Calculations with LDA, performed in SIESTA, provide the band gap, transverse speed of sound, Young's modulus and Poisson's ratio of 7 crystals of space group Cmmm that contain oxygen, which are shown in the table.

| crystal | band gap (eV) | transverse speed of sound (km/s) | Young's modulus (GPa) | Poisson's ratio |
|---|---|---|---|---|
| Mg3ZnO4 | 3.62 | 5.1 | 293.50 | 0.22 |
| ReW2O9 | 0.00 | 4.3 | 348.20 | 0.28 |
| HfGeO4 | 1.41 | 3.8 | 294.37 | 0.29 |
| ZrGeO4 | 1.17 | 4.3 | 274.54 | 0.30 |
| ScNbO4 | 2.01 | 4.4 | 245.83 | 0.31 |
| GeSnO4 | 0.65 | 3.4 | 198.63 | 0.34 |
| IrRuO4 | 0.00 | 3.3 | 284.43 | 0.35 |

As a rule, though not without exceptions, the crystals whose transverse speed of sound is higher are also those whose band gap is larger. A case that does not fit is that of ReW2O9 and HfGeO4. The transverse speed of sound is 4.3 km/s for ReW2O9 and 3.8 km/s for HfGeO4, and the band gap is 0.00 eV and 1.41 eV, so the crystal with the higher transverse speed of sound here has the smaller band gap.